The table lists the maximum zone-centre phonon frequency without LO shift, minimum optical phonon frequency and density of 7 crystals that contain silicon. All values were calculated with PET-OMat-S in UPET.

```
crystal,"max. phonon at Γ, no LO shift (cm⁻¹)",min. optical phonon at Γ (cm⁻¹),density (g/cm³)
MgSiN2 (R3m),1018.5,203.7,3.01
SiGe2SnO8 (Cmm2),799.5,129.7,5.82
TiSiSnC (Pmm2),797.3,30.6,4.86
PtIrSi2 (Pm),434.1,55.1,12.34
TiIrSi2 (Pmmm),384.7,97.3,8.86
Ti2Ni2Si3Ge (Pm),378.3,-38.5,5.45
SiSn (P3m1),336.1,40.6,4.39
```

The minimum optical phonon frequency ranges from -38.5 cm⁻¹ for Ti2Ni2Si3Ge to 203.7 cm⁻¹ for MgSiN2. As a rule, a higher maximum zone-centre phonon frequency without LO shift goes with a higher minimum optical phonon frequency in this table.

Not every pair follows the trend. For TiSiSnC, the maximum zone-centre phonon frequency without LO shift is 797.3 cm⁻¹ and the minimum optical phonon frequency is 30.6 cm⁻¹. For TiIrSi2, they are 384.7 cm⁻¹ and 97.3 cm⁻¹. So TiSiSnC has the higher maximum zone-centre phonon frequency without LO shift but the lower minimum optical phonon frequency. Split the table into two groups. The 3 crystals that contain titanium have a mean minimum optical phonon frequency of 29.8 cm⁻¹. The rest have a mean of 107.3 cm⁻¹. Compare TiIrSi2 with Ti2Ni2Si3Ge. The maximum zone-centre phonon frequency without LO shift is almost equal, 384.7 cm⁻¹ against 378.3 cm⁻¹. The minimum optical phonon frequency is not, 97.3 cm⁻¹ against -38.5 cm⁻¹. Check the phonon table for negative frequencies. Each one stands for an imaginary frequency. Their presence means that this form of the structure is not stable.